**Single layers: ionisation energy, electron affinity and band gap**

10 single layers listed. Their ionisation energy, electron affinity and band gap were calculated with LDA, run in PySCF. Geometry came from an earlier relaxation with r2SCAN+rVV10, not with the method used here.

```
crystal    ionisation energy (eV)  electron affinity (eV)  band gap (eV)
GeSnSeS                       5.0                   4.001          0.972
MoTe2                         5.1                   4.020          1.080
Sn3Se3S                       5.1                   4.828          0.274
Ge2Sb2Se5                     5.3                   4.777          0.548
Ge2Sb2S5                      5.5                   4.954          0.559
GeO                           5.6                   3.456          2.110
SnO                           5.7                   3.237          2.501
WS2                           5.9                   4.038          1.885
PbBr2                         7.4                   4.637          2.734
MoO3                          8.7                   7.030          1.712
```

Largest value of band gap is for PbBr2 (2.734 eV). Smallest is for Sn3Se3S (0.274 eV). Sorting by ionisation energy roughly sorts by band gap too. A higher ionisation energy mostly goes with a larger band gap.

Compare MoO3 and SnO. MoO3 has the higher ionisation energy, 8.7 eV against 5.7 eV. But its band gap is smaller, 1.712 eV against 2.501 eV. Average band gap: 0.598 eV over the 3 crystals that contain selenium, 1.797 eV over all others.